**Calculated Poisson's ratio and density of crystals of space group Pnma**

In this experiment the Poisson's ratio and density of 16 crystals of space group Pnma were computed with PET-OMAD-S, and UPET 0.3.1 was used for all runs. The table collects the results.

| crystal | Poisson's ratio | density (g/cm³) |
|---|---|---|
| ZrSi | 0.224 | 5.730 |
| CaH2 | 0.227 | 2.046 |
| HfNiSi | 0.255 | 10.282 |
| MoP | 0.255 | 7.437 |
| BaZrSe3 | 0.264 | 5.813 |
| HfPdSi | 0.269 | 10.983 |
| LiAgS | 0.275 | 4.560 |
| HfPtSi | 0.287 | 14.086 |
| ScPdSi | 0.288 | 6.183 |
| LaSi | 0.293 | 5.594 |
| Mg2Ge | 0.315 | 3.386 |
| NiB | 0.320 | 7.346 |
| MgAgN | 0.322 | 6.233 |
| PdSi | 0.331 | 7.688 |
| PtSi | 0.343 | 12.462 |
| ZrO2 | 0.406 | 3.261 |

The Poisson's ratio spans from 0.224 for ZrSi to 0.406 for ZrO2. For this set of crystals, knowing the density says little about the Poisson's ratio. For HfNiSi 0.255, HfPdSi 0.269, HfPtSi 0.287, each step down the group brings an increase in Poisson's ratio.